# Crystals that contain titanium compared by formation energy and maximum atomic spin moment

Listed below are 12 crystals that contain titanium together with their formation energy and maximum atomic spin moment, as calculated in GPAW 26.7.0 at the PBE level.

| crystal | formation energy (eV/atom) | max. spin moment of an atom (μB) |
|---|---|---|
| ZrTiNi2O6 (R3) | -2.125 | 1.579 |
| Ti2TaNbCo8 (P3m1) | -0.252 | 0.839 |
| Ti2TaNbO8 (C222) | -2.800 | 0.471 |
| CaTiRu2O6 (R32) | -1.691 | 0.694 |
| ZrHfTi2Cr2N6 (C2) | -1.247 | 2.295 |
| LaTiTeO2 (P4/mmm) | -1.819 | 0.101 |
| ZrTi2MoO8 (C222) | -2.748 | 1.308 |
| Hf2TiVO8 (Cm) | -3.003 | 0.937 |
| TiCr2Sn6 (C222) | 0.169 | 2.754 |
| TiCrSe2 (P-3m1) | -0.690 | 3.233 |
| TiCu (C2/m) | 0.035 | 0.434 |
| TiAlCoAg (P4mm) | -0.282 | 0.487 |

For the formation energy, the extremes are TiCr2Sn6 (0.169 eV/atom) and Hf2TiVO8 (-3.003 eV/atom), the former being the highest and the latter the lowest. The maximum atomic spin moment and the formation energy show no obvious connection across these crystals. Some of these crystals exist only on paper, and calculations of this kind do not show whether all of them can be made.